### Films that contain lanthanum: calculated ionisation energy and band gap

The table below lists the ionisation energy and band gap of 7 films that contain lanthanum, calculated with PBE in CP2K 2026.2.

```
crystal        crystal structure    film  ionisation energy (eV)  band gap (eV)
LaTaO4(010)               Cmc2_1  15.0 Å                    6.12           3.35
La2O3(0001)                P-3m1  18.1 Å                    5.53           3.95
KLaTi2O6(100)              I-42m   5.5 Å                    4.89           2.97
La2S2O(010)                 Pnma   6.1 Å                    4.81           2.14
La2LuYO6(010)                 Cm   5.7 Å                    3.90           2.59
LaLuO3(010)               P2_1/m   5.6 Å                    3.68           2.39
LaZnSbO(100)              P4/nmm   8.5 Å                    2.91           0.59
```

On the whole, the band gap tends to rise with the ionisation energy. LaTaO4(010) and La2O3(0001) go against this tendency. LaTaO4(010) has the higher ionisation energy (6.12 eV against 5.53 eV), yet its band gap is smaller (3.35 eV against 3.95 eV). The band gap ranges from 0.59 eV for LaZnSbO(100) to 3.95 eV for La2O3(0001).